The table lists the mean nearest-neighbour distance and layer spacing of 12 sheets that contain tin. All values were calculated with PBE+D3(BJ) in VASP 6.6.1.

```json
[
  {"crystal": "HfSn3Se4S4", "form": "2 layers", "mean nearest-neighbour distance (Å)": 2.62, "layer spacing (Å)": 5.98},
  {"crystal": "CuSnO2", "form": "2 layers", "mean nearest-neighbour distance (Å)": 2.02, "layer spacing (Å)": 4.37},
  {"crystal": "SnTeSe", "form": "parallel, Te over Sn", "mean nearest-neighbour distance (Å)": 2.82, "layer spacing (Å)": 6.34},
  {"crystal": "TiSn2Se2S4", "form": "2 layers", "mean nearest-neighbour distance (Å)": 2.53, "layer spacing (Å)": 5.88},
  {"crystal": "NbSnSe2S2", "form": "2 layers", "mean nearest-neighbour distance (Å)": 2.53, "layer spacing (Å)": 5.79},
  {"crystal": "CdSnS2", "form": "3 layers", "mean nearest-neighbour distance (Å)": 2.55, "layer spacing (Å)": 7.55},
  {"crystal": "Mg2SnBr6", "form": "2 layers", "mean nearest-neighbour distance (Å)": 2.71, "layer spacing (Å)": 6.36},
  {"crystal": "SnPbO2", "form": "5 layers", "mean nearest-neighbour distance (Å)": 2.28, "layer spacing (Å)": 4.97},
  {"crystal": "Pt2SnSe5S", "form": "2 layers", "mean nearest-neighbour distance (Å)": 2.51, "layer spacing (Å)": 5.39},
  {"crystal": "SnSeS", "form": "4 layers", "mean nearest-neighbour distance (Å)": 2.64, "layer spacing (Å)": 5.94},
  {"crystal": "HfSnSe2S2", "form": "3 layers", "mean nearest-neighbour distance (Å)": 2.61, "layer spacing (Å)": 5.96},
  {"crystal": "ZnSnSe2", "form": "parallel, Se over a hollow", "mean nearest-neighbour distance (Å)": 2.57, "layer spacing (Å)": 7.89}
]
```

The mean nearest-neighbour distance of SnTeSe is the largest in this set, at 2.82 Å. At the other end, CuSnO2 has a mean nearest-neighbour distance of 2.02 Å. Crystals with a larger mean nearest-neighbour distance tend to have a larger layer spacing. The trend is not strict.

SnSeS and CdSnS2 run against this trend. SnSeS has the larger mean nearest-neighbour distance (2.64 Å against 2.55 Å). Yet its layer spacing is smaller, at 5.94 Å against 7.55 Å. NbSnSe2S2 and CdSnS2 are almost equal in mean nearest-neighbour distance. They are far apart in layer spacing: 5.79 Å against 7.55 Å. Their values of mean nearest-neighbour distance are 2.53 Å and 2.55 Å.